## The density of states near the Fermi level and degree of spin polarisation near the Fermi level of crystals that contain nickel

Calculations with LDA in FLEUR MaX-R8.1 give the density of states near the Fermi level and degree of spin polarisation near the Fermi level of the 12 crystals that contain nickel collected in the table. The crystal structures had been relaxed beforehand with another method, PBEsol.

```
crystal             DOS within 0.2 eV of the Fermi level (states/eV per atom)  degree of spin polarisation (%)
TbNi2B2C (I4/mmm)                                                        1.85                             78.6
CoNi (P4/mmm)                                                            1.16                             71.9
Fe5Co4Ni (P4/mmm)                                                        1.08                             68.2
MnCoNi3Pd3 (P-4m2)                                                       1.16                             66.2
FeNi6Pt (Fm-3m)                                                          1.19                             64.6
Fe2Co5Ni (P4/mmm)                                                        1.30                             41.3
AlCoNi (P3m1)                                                            1.15                             27.4
Fe2NiPt (Cmmm)                                                           0.72                             26.9
MnFe2Ni2Pd (Cm)                                                          1.08                             16.2
CrNiGe (P6_3/mmc)                                                        0.84                              6.5
Ni2Cu2Ru (C2/m)                                                          1.54                              6.3
Co2NiRu (P4/mmm)                                                         1.60                              3.4
```

Knowing the density of states near the Fermi level of a crystal in this table tells us little about its degree of spin polarisation near the Fermi level.